## Densities of states near the Fermi level for crystals that contain iridium

The table lists 10 crystals that contain iridium with their densities of states near the Fermi level, calculated with rSCAN in GPAW. Prior to these calculations, all structures had been relaxed with r2SCAN. The mean atomic mass requires no calculation beyond the formula.

| crystal | mean atomic mass (u) | DOS within 0.2 eV of the Fermi level (states/eV per atom) |
|---|---|---|
| Ti3Ir (Pm-3n) | 83.96 | 1.281 |
| YIr2 (cubic Laves) | 157.78 | 0.556 |
| TaIr3 (Cu3Au type) | 189.40 | 0.322 |
| Al4CuIr (I422) | 60.62 | 0.332 |
| Ga4CuIr (I422) | 89.11 | 0.414 |
| CuPt4Ir (I422) | 172.68 | 1.125 |
| BaIr2B2 (I4/mmm) | 108.68 | 0.235 |
| PtIrW2 (Pmm2) | 188.75 | 0.459 |
| IrRu5 (R32) | 116.26 | 0.830 |
| Al3RhIr2 (P4/mmm) | 94.72 | 0.212 |

The mean atomic mass does not follow the density of states near the Fermi level in any clear way here. Of all entries, the density of states near the Fermi level is highest for Ti3Ir, at 1.281 states/eV per atom, and lowest for Al3RhIr2, at 0.212 states/eV per atom.